Crystals of three elements: minimum direct gap, density and formation energy

We ran PBEsol calculations in VASP 6.6.1 on 18 crystals of three elements, and the table shows the resulting minimum direct gap, density and formation energy.

```
crystal                minimum direct gap (eV)  density (g/cm³)  formation energy (eV/atom)
Rb3Ca2Cl7 (I4/mmm)                         5.1              2.6                       −2.23
LiZnF3 (Pnma)                              4.0              4.2                       −2.54
ZrSiO4 (P2/c)                              3.8              4.5                       −2.98
NbAlO4 (P-1)                               2.9              4.2                       −2.83
AlGaO3 (Imma)                              2.0              5.3                       −2.44
K4TeO5 (P-1)                               2.0              3.6                       −1.53
Li2AuCl3 (P-3m1)                           1.9              4.9                       −1.13
MgSiS3 (R-3)                               1.8              2.8                       −0.90
K6Br4O (R-3c)                              1.8              2.7                       −1.65
Hf2TiO6 (Immm)                             1.7              9.2                       −3.36
SrSn6N8 (Imm2)                             1.6              5.5                        0.06
Ba3B2As4 (P2_12_12_1)                      1.4              4.4                       −0.53
Li6AsN (P-6m2)                             1.1              2.2                       −0.44
B3SbP2 (Imm2)                              0.7              4.5                       −0.10
MgGeH6 (R-3)                               0.5              2.5                        0.16
Bi4S3O3 (P2/m)                             0.5              8.1                       −0.61
Ba5As3H (P6_3/mcm)                         0.4              5.3                       −1.01
Ag2AuCl3 (Cmcm)                            0.2              6.8                       −0.28
```

Looking at the formation energy, the values span from −3.36 eV/atom for Hf2TiO6 to 0.16 eV/atom for MgGeH6. There is a general tendency for the formation energy to be lower in crystals whose minimum direct gap is larger, with some exceptions. SrSn6N8 and Ba5As3H break the pattern: SrSn6N8 has the larger minimum direct gap of the two (1.6 eV versus 0.4 eV), and still its formation energy (0.06 eV/atom) is higher than that of Ba5As3H (−1.01 eV/atom).